**Calculated interlayer binding energy and work function of sheets that contain sulfur**

The table below gives the interlayer binding energy and work function of 6 sheets that contain sulfur, all calculated with PBE+D3(BJ) in VASP.

| crystal | form | binding energy of the two layers (J/m²) | work function (eV) |
|---|---|---|---|
| MnS2 | turned 180°, S over Mn | 0.352 | 5.697 |
| TiS2 | turned 180°, S over Ti | 0.450 | 5.771 |
| TaS2 | parallel, S over a hollow | 0.521 | 5.924 |
| Ta2SiS2 | parallel, S over Ta | 0.524 | 5.056 |
| VS2 | parallel, S over a hollow | 0.560 | 5.939 |
| NbS2 | turned 180°, S over a hollow | 0.567 | 6.089 |

The work function ranges from 5.056 eV for Ta2SiS2 to 6.089 eV for NbS2. As a rule, though not without exceptions, the crystals whose interlayer binding energy is higher also have the larger work function. The tendency does not hold for Ta2SiS2 and TiS2. With an interlayer binding energy of 0.524 J/m², Ta2SiS2 exceeds TiS2 (0.450 J/m²), while its work function of 5.056 eV is smaller than the 5.771 eV of TiS2.